### Volume per atom, density and minimum direct gap across crystals that contain zirconium

For 17 crystals that contain zirconium the table gives volume per atom, density and minimum direct gap, each value calculated at the r2SCAN level with VASP 6.6.1.

```
crystal,structure,volume per atom (Å³),density (g/cm³),minimum direct gap (eV)
Ba2ZrTiS6,Fm-3m,23.85,4.2,0.29
ZrTiSe4,C2/m,25.27,5.0,0.74
ZrTi2SiO8,Cmmm,10.32,4.6,2.23
ZrTi2GeO8,Cmmm,10.76,5.0,2.32
ZrHfTi2O8,Cmmm,11.54,5.9,2.64
BaSrZrTiO6,Pmm2,13.65,5.6,3.13
Li2ZrSeO6,R3,9.91,4.7,3.15
ZrHf2SiO8,Pm,11.36,7.4,3.27
Zr7N4O8,P-1,12.33,5.8,3.31
Zr2SnPb3O9,Amm2,14.42,8.2,3.38
ZrHf2Pb3O9,Cm,14.40,9.3,3.51
SrZr2PbO6,Amm2,14.52,6.6,4.18
Cs2ZrZn3F12,R-3m,16.97,4.2,4.32
NaLaZrHfO6,I-4,13.37,6.6,4.42
ZrO2,P4_2/nmc,11.30,6.0,4.68
Zr3HfO8,I-42m,11.22,7.2,4.76
Sr2ZrSnO6,Fm-3m,13.86,5.8,4.98
```

Of all the crystals here, the volume per atom is largest for ZrTiSe4 (25.27 Å³) and smallest for Li2ZrSeO6 (9.91 Å³). Sorting by volume per atom leaves the minimum direct gaps scattered, so for this set there is no clear link between them.